Band gap and volume per atom of crystals of four elements

Using the unnamed code with HSE06, we computed the band gap and volume per atom of 13 crystals of four elements, and the table reports the results. The mean atomic mass needs no calculation, since it follows from the chemical formula alone.

| crystal | structure | band gap (eV) | volume per atom (Å³) | mean atomic mass (u) |
|---|---|---|---|---|
| ZrTiZn2O6 | R3 | 4.92 | 10.908 | 36.6 |
| Ag2SnSeS2 | Cmc2_1 | 1.14 | 25.923 | 79.6 |
| Sr2ScRuO6 | Fm-3m | 1.85 | 12.629 | 41.7 |
| Y2ScCu3O6 | C2/m | 3.78 | 14.442 | 42.5 |
| Al2AgAuS4 | I-4 | 2.46 | 21.134 | 60.9 |
| Al6Cu3PtRu2 | P4/mmm | 0.00 | 13.423 | 62.5 |
| Li2HgSiSe4 | I-42m | 2.20 | 23.989 | 69.8 |
| Ni4AgSn2Sb | I4/mmm | 0.00 | 17.024 | 87.7 |
| ScZrTaO6 | P4_2nm | 4.96 | 12.118 | 45.9 |
| AlGa3Bi3As | Pmm2 | 0.00 | 29.543 | 117.3 |
| Cu2AuPd6Sn3 | Pmmm | 0.00 | 15.889 | 109.9 |
| Ni5Cu4Pd3Sn4 | Pmmm | 0.00 | 14.006 | 83.9 |
| ZrTiSi2Ge2 | F222 | 0.00 | 16.007 | 56.8 |

A larger volume per atom is mostly accompanied by a higher mean atomic mass in this set, though not in every case. An example that departs from the trend is Al2AgAuS4. Its volume per atom of 21.134 Å³ lies above the 14.006 Å³ of Ni5Cu4Pd3Sn4, yet its mean atomic mass is lower: 60.9 u against 83.9 u. Cu2AuPd6Sn3 and ZrTiSi2Ge2 have nearly the same volume per atom, 15.889 Å³ and 16.007 Å³, but clearly different mean atomic masses, 109.9 u and 56.8 u.